**Calculated minimum optical phonon frequency and bulk modulus for crystals of space group R3m that contain oxygen**

The table below lists minimum optical phonon frequency and bulk modulus for 17 crystals of space group R3m that contain oxygen, calculated with SevenNet-l3i5 in SevenNet.

```
crystal,min. optical phonon at Γ (cm⁻¹),bulk modulus (GPa)
ScZnAlO4,107.77,175
ScGaCuO4,83.60,165
MgScGaO4,116.20,151
MgAlInO4,115.42,151
Mg3AlGaO6,77.93,150
Mg3ScGaO6,75.59,136
Mg3AlInO6,63.81,132
AlInCd3O6,30.15,127
Mg3Zn4O7,47.10,125
CaHfO2F2,125.64,125
ZrNbPb2O6,-41.21,124
ZrHfPb2O6,-71.34,119
HfSnPb2O6,-89.81,119
ZrSnPb2O6,-94.06,114
GaCuO2,65.99,101
CoPtSeO,46.18,88
HgGeSnO,20.87,43
```

- CaHfO2F2 has the highest minimum optical phonon frequency, 125.64 cm⁻¹, and ZrSnPb2O6 the lowest, -94.06 cm⁻¹.
- In most pairs of crystals, the one with the higher minimum optical phonon frequency also has the higher bulk modulus.
- CaHfO2F2 and Mg3AlGaO6 run against this tendency. CaHfO2F2 has the higher minimum optical phonon frequency, 125.64 cm⁻¹ against 77.93 cm⁻¹, yet its bulk modulus is lower: 125 GPa against 150 GPa.

A negative value in the phonon column marks an imaginary frequency. This means the structure does not hold in this form.